### Computed density, formation energy and volume per atom of crystals of space group R-3m that contain phosphorus

The table lists density, formation energy and volume per atom for 6 crystals of space group R-3m that contain phosphorus, calculated at the PET-MAD-S 1.6 level with UPET 0.3.1. The formula alone fixes the mean atomic mass, so this column is not a computed result.

```
crystal  density (g/cm³)  mean atomic mass (u)  formation energy (eV/atom)  volume per atom (Å³)
GeP3                3.84                 41.39                       0.040                  17.9
Cd6As3P             6.10                 93.02                       0.015                  25.3
GaP                 4.12                 50.35                      -0.390                  20.3
K4CdP2              2.18                 47.25                      -0.489                  36.0
K4HgP2              2.80                 59.85                      -0.504                  35.5
K4ZnP2              1.98                 40.53                      -0.541                  34.0
```

The formation energy tends to follow the density: a higher density usually comes with a higher formation energy. Compare Cd6As3P with GeP3: the density is 6.10 g/cm³ against 3.84 g/cm³, while the formation energy is 0.015 eV/atom against 0.040 eV/atom, so the formation energy of Cd6As3P is lower despite its higher density. Going down the group in K4ZnP2 -0.541 eV/atom, K4CdP2 -0.489 eV/atom, K4HgP2 -0.504 eV/atom, the formation energy changes direction along the way.